**Table of density of states near the Fermi level and defect formation energy, point defects in crystals that contain molybdenum**

All values below are calculated results, not measurements: density of states near the Fermi level and defect formation energy of 9 point defects in crystals that contain molybdenum, obtained with PBE+D3(BJ) using GPAW 26.7.0.

```
crystal     crystal structure                                               defect  DOS within 0.4 eV of the Fermi level (states/eV per atom)  defect formation energy (eV)
TaWMo2Se8               P-6m2                     H interstitial, cell of 37 atoms                                                       0.30                           0.8
NbW2MoS8                P-6m2                    Nb interstitial, cell of 37 atoms                                                       0.37                           1.3
ReWMo2Se8                Pmm2    Re-on-Mo antisite (site 1 of 2), cell of 24 atoms                                                       0.34                           1.6
TaMo3Te2S6              P-6m2                         Te vacancy, cell of 35 atoms                                                       0.26                           1.8
WMo3Te5Se3                 Pm  Se vacancy (next to 2 Mo and 1 W), cell of 23 atoms                                                       0.38                           2.6
ZrMoS4                   Pmma                   S-on-Mo antisite, cell of 24 atoms                                                       0.48                           3.6
Ta3MoSe8                   Cm           Ta vacancy (site 3 of 3), cell of 23 atoms                                                       0.50                           4.1
TaWMo2S8                 Pmm2     S-on-Mo antisite (site 2 of 2), cell of 24 atoms                                                       0.37                           5.6
VWMo2S8                  Imm2                   S-on-Mo antisite, cell of 24 atoms                                                       0.43                           6.3
```

In most cases, the crystal with the higher defect formation energy also has the higher density of states near the Fermi level. Compare the Te vacancy in TaMo3Te2S6 with the Nb interstitial in NbW2MoS8: defect formation energy 1.8 eV against 1.3 eV, so the Te vacancy in TaMo3Te2S6 has the higher defect formation energy. Its density of states near the Fermi level, 0.26 states/eV per atom, is still lower than the 0.37 states/eV per atom of the Nb interstitial in NbW2MoS8. Of all entries, the Ta vacancy in Ta3MoSe8 has the highest density of states near the Fermi level, at 0.50 states/eV per atom. The Te vacancy in TaMo3Te2S6 has the lowest, at 0.26 states/eV per atom. All defects are neutral. Energies refer to atoms exchanged with the pure elements.